**Computed distance to the site's neighbours, maximum gap near the Fermi level and change in volume per atom of point defects in crystals that contain sulfur**

The following table collects the calculated distance to the site's neighbours, maximum gap near the Fermi level and change in volume per atom of 19 point defects in crystals that contain sulfur. The calculations were carried out in the unnamed plane-wave code at the r2SCAN level.

| crystal | crystal structure | defect | mean distance to neighbours (Å) | max. gap near the Fermi level (eV) | change in volume (%) |
|---|---|---|---|---|---|
| ZnS | zinc blende | Bi-doped, cell of 32 atoms | 2.601 | 1.68 | 3.103 |
| MgCu2SiS4 | Pmn2_1 | As-doped, cell of 32 atoms | 2.374 | 1.96 | 1.139 |
| Zn5Se2S3 | I-4m2 | Bi-doped, cell of 50 atoms | 2.760 | 1.71 | 2.342 |
| GaCd2CuS4 | I-42m | Mg-doped, cell of 40 atoms | 2.471 | 0.89 | 2.276 |
| Mg7ZnS8 | Cmmm | Ag-doped, cell of 48 atoms | 2.639 | 1.78 | 0.447 |
| Ag2SO3 | P2_1/c | Ga-doped, cell of 48 atoms | 1.788 | 1.44 | 0.364 |
| GeS2 | Fdd2 | Se-doped, cell of 36 atoms | 2.356 | 2.72 | 0.717 |
| CuBS2 | I-42d | 25% Zn | 2.310 | 1.76 | 1.346 |
| ScZrAgS4 | Imma | Cl-doped, cell of 28 atoms | 2.761 | 1.00 | 0.256 |
| In2S3 | R-3c | Se-doped, cell of 40 atoms | 2.713 | 0.93 | 0.649 |
| Mg3Zn2S5 | I4/mmm | 6.67% Ag | 2.650 | 1.05 | 0.831 |
| Pb7Te2S5 | C2/m | Sb-doped, cell of 28 atoms | 2.967 | 0.87 | 0.992 |
| AlAgHg2S4 | I-42m | Sb-doped, cell of 32 atoms | 2.673 | 0.98 | 2.209 |
| CdS | wurtzite | 12.5% Ti | 2.473 | 1.96 | −0.884 |
| Cu2ZnSnS4 | I-4 | Na-doped, cell of 32 atoms | 2.572 | 0.55 | 2.685 |
| PbS | rock salt | 6.25% Mg | 2.770 | 0.67 | −1.898 |
| MgZn5Te3S3 | Pm | Ga-doped, cell of 24 atoms | 2.598 | 1.11 | 1.552 |
| BaLaAlS4 | P2_1/m | Zr-doped, cell of 28 atoms | 2.711 | 1.70 | −1.683 |
| LiAuS | Fddd | Zn-doped, cell of 24 atoms | 2.382 | 1.67 | −0.381 |

No systematic dependence of the change in volume per atom on the maximum gap near the Fermi level can be discerned among the crystals listed. The largest change in volume per atom in the table belongs to Bi-doped ZnS, with 3.103 %, and the smallest to PbS with 6.25% Mg, with −1.898 %.